# Films with (11-20) faces, minimum direct gap, ionisation energy and surface energy

Here are 10 films with (11-20) faces. Their minimum direct gap, ionisation energy and surface energy were calculated with PBE in VASP 6.6.1.

```
crystal            crystal structure    film  minimum direct gap (eV)  ionisation energy (eV)  surface energy (J/m²)
ScAlInN3(11-20)                 P3m1   7.9 Å                      0.3                    4.08                    2.0
ScAlN2(11-20)                    R3m   8.2 Å                      1.8                    4.16                    1.4
Y2SeO2(11-20)                  P-3m1   5.8 Å                      1.8                    4.20                    1.0
AlGaBiAs(11-20)                  R3m  10.8 Å                      0.3                    4.46                    0.4
SnGeSiC(11-20)                  P3m1   7.5 Å                      0.2                    4.54                    0.8
Al3GaInAs5(11-20)                R3m   6.2 Å                      0.5                    5.20                    0.6
Mg2PBr(11-20)                    R3m   4.2 Å                      2.1                    5.32                    0.3
Cd2SeS(11-20)                   R-3m   4.0 Å                      1.1                    5.35                    0.3
Al3AsP2(11-20)                  P3m1   9.9 Å                      1.1                    5.54                    0.8
ZnCdSe2(11-20)                   R3m   6.3 Å                      1.6                    5.68                    0.3
```

Here the minimum direct gap and the surface energy look unrelated. Mg2PBr(11-20) has the largest minimum direct gap (2.1 eV), SnGeSiC(11-20) the smallest (0.2 eV). Averaged over the 3 crystals that contain arsenic, the minimum direct gap is 0.6 eV, against 1.3 eV for the rest.